# Crystals that contain gallium compared by band gap and effective electron mass

This table collects 11 crystals that contain gallium together with their band gap and effective electron mass. The values come from calculations with r2SCAN, run in VASP.

| crystal | band gap (eV) | electron mass (mₑ) |
|---|---|---|
| Ga4In2Sb3AsP2 (P1) | 0.475 | 0.045 |
| Al5Ga3Sb3As5 (Cm) | 0.656 | 0.081 |
| AlGaCu2Te4 (I-4) | 0.964 | 0.231 |
| AlGaSbAs (I2_12_12_1) | 1.017 | 0.139 |
| Ca2GaCuTe4 (I-42m) | 1.067 | 0.200 |
| Al2Ga6AsP7 (P3m1) | 1.607 | 0.299 |
| ScAl2Ga2InN6 (Cm) | 2.447 | 0.249 |
| Li2AlGaSe4 (I-4) | 3.155 | 0.314 |
| GaI3O9 (P6_3) | 3.925 | 0.829 |
| GaHO2 (Pmn2_1) | 4.054 | 0.307 |
| GaPO4 (I-4) | 5.526 | 0.549 |

Crystals with a larger effective electron mass mostly have a larger band gap as well. AlGaCu2Te4 and AlGaSbAs go against this. With 0.231 mₑ, AlGaCu2Te4 has the larger effective electron mass (for AlGaSbAs it is 0.139 mₑ), but the band gap of AlGaCu2Te4, 0.964 eV, is smaller than that of AlGaSbAs, 1.017 eV.

We can split the table into two groups: 3 crystals that contain oxygen, with a mean effective electron mass of 0.562 mₑ, and the rest, with a mean of 0.195 mₑ. The effective electron mass runs from 0.045 mₑ for Ga4In2Sb3AsP2 up to 0.829 mₑ for GaI3O9. Keep in mind that calculations like these don't tell us whether all of these crystals can actually be made. Some of them exist only on paper.